Crystals of space group Pm: Young's modulus and density

Here you find 11 crystals of space group Pm with their Young's modulus and density, all calculated with SevenNet-l3i5 using SevenNet.

```
crystal       Young's modulus (GPa)  density (g/cm³)
Ga4In4SbAs6P                     63             5.14
Ni3Pd2PtSi2                     133            10.23
Ni6Ru2Si3Ge                     129             8.21
Zr2HfTi3H6                       62             6.12
Al8As3P5                         97             2.85
NiPt4W2Si5                      116            12.50
CrFeCoMo3B4                     298             8.17
Al4Ni3Pt                        138             7.70
NiRuSiGe                        162             7.89
TiV3Co3PdSi4                    168             6.41
ScZn2Al2InO8                    165             4.93
```

Density does not follow Young's modulus here in any way I can make out. The density ranges from 2.85 g/cm³ for Al8As3P5 up to 12.50 g/cm³ for NiPt4W2Si5.